### Calculated mean nearest-neighbour distance, density and band gap of crystals of three elements

Below are the mean nearest-neighbour distance, density and band gap of 6 crystals of three elements. The values are results of LC-ωPBE calculations carried out with VASP. The column of mean atomic mass is derived from the formula of each crystal rather than calculated.

| crystal | structure | mean atomic mass (u) | mean nearest-neighbour distance (Å) | density (g/cm³) | band gap (eV) |
|---|---|---|---|---|---|
| Ga4SbAs3 | P-43m | 78.18 | 2.45 | 5.7 | 5.123 |
| LiAlTe2 | P3m1 | 72.28 | 2.72 | 4.8 | 5.707 |
| SrSnO3 | Imma | 50.87 | 2.13 | 6.5 | 9.243 |
| Ga4As3P | P-43m | 66.83 | 2.37 | 5.3 | 6.010 |
| HfSnO4 | I4_1/a | 60.20 | 1.98 | 9.0 | 10.747 |
| AlAgTe2 | P3m1 | 97.51 | 2.72 | 6.3 | 4.845 |

For most crystals in the table, a larger mean nearest-neighbour distance corresponds to a smaller band gap. LiAlTe2 has a larger mean nearest-neighbour distance than Ga4SbAs3 (2.72 Å against 2.45 Å), but its band gap is larger (5.707 eV against 5.123 eV).